Below are 15 crystals that contain oxygen with their net spin moments per atom, calculated with r2SCAN using VASP. The geometries used here had been relaxed with PBEsol first. Mean atomic masses were taken from the formulas rather than calculated.

\begin{tabular}{lrrr}
\hline
crystal & structure & net moment per atom (μB) & mean atomic mass (u) \\
\hline
TiNbV2O8 & Pm & 0.24 & 30.89 \\
Nd2CuO4 & I4/mmm & 0.83 & 59.43 \\
ScFe2RuO6 & R3 & 0.10 & 35.37 \\
TaFePb2O6 & Fm-3m & 0.50 & 74.72 \\
Dy2O3 & P-3m1 & 2.00 & 74.60 \\
Li2TiCoO4 & P2/m & 0.37 & 23.08 \\
TaNbV2O8 & P-4m2 & 0.33 & 41.98 \\
Ca2TiMnO6 & Fm-3m & 0.30 & 27.90 \\
MnFeO3 & R3c & 1.60 & 31.76 \\
Cr3SnO8 & C2/m & 0.50 & 33.56 \\
Li4Fe3CoO8 & R-3m & 0.94 & 23.89 \\
Li4TaCo3O8 & R-3m & 0.62 & 32.09 \\
LiPrSO & P4/nmm & 0.50 & 48.98 \\
Mg2CdCoO4 & Pm & 0.38 & 35.49 \\
Na2Ta3MnO8 & R3m & 0.14 & 55.13 \\
\hline
\end{tabular}

In this set, the net spin moment per atom and the mean atomic mass seem to vary independently of each other. By net spin moment per atom, Dy2O3 comes out on top with 2.00 μB and ScFe2RuO6 at the bottom with 0.10 μB.